For 11 crystals with the rock-salt structure, the table gives the electronic permittivity, maximum zone-centre phonon frequency without LO shift, static permittivity and lattice parameter a as calculated with PBE+D3(BJ) in Quantum ESPRESSO 7.5.

```
crystal,electronic relative permittivity,"max. phonon at Γ, no LO shift (cm⁻¹)",static relative permittivity,a (Å)
KCl,2.347,147,5,6.244
NaF,1.871,253,5,4.645
CsI,2.800,63,5,7.699
CsBr,2.578,73,6,7.265
NaCl,2.535,178,6,5.585
CsCl,2.426,98,6,6.965
NaH,3.142,564,9,4.724
CsF,2.333,112,10,6.043
MgO,3.186,404,10,4.208
MgS,5.425,255,14,5.152
AgI,7.802,70,16,6.031
```

- NaH shows the highest maximum zone-centre phonon frequency without LO shift in the table, at 564 cm⁻¹, while CsI has the lowest, at 63 cm⁻¹.
- The table shows a tendency for maximum zone-centre phonon frequency without LO shift to fall where lattice parameter a rises.
- Compare KCl with AgI: KCl has the larger lattice parameter a, 6.244 Å against 6.031 Å, while its maximum zone-centre phonon frequency without LO shift of 147 cm⁻¹ is higher than the 70 cm⁻¹ of AgI.
- Averaging the maximum zone-centre phonon frequency without LO shift gives 86 cm⁻¹ over the 4 crystals that contain caesium and 267 cm⁻¹ over the others.